Below are the Young's modulus and formation energy of 9 crystals that contain cadmium, each calculated with SevenNet-0 using SevenNet.

```
crystal     structure  Young's modulus (GPa)  formation energy (eV/atom)
Cd2AsI           P3m1                   16.4                       −0.33
CdSiCS           P3m1                  133.2                        0.03
Ti2CdSnO6          R3                   68.1                       −2.29
Cd2SeS           P3m1                   39.0                       −0.63
Mg3CdH8          Cmmm                   46.3                       −0.08
Ba3InCdSb4         Cm                   22.8                       −0.81
ZnCdSi2O6        C2/c                  102.8                       −2.20
MgCd3Se2S2       Amm2                   37.4                       −0.80
MgZn2CdO4          P1                   79.1                       −1.61
```

In this table, the formation energy and the Young's modulus show no clear relation. The formation energy is highest for CdSiCS and lowest for Ti2CdSnO6, at 0.03 eV/atom and −2.29 eV/atom respectively.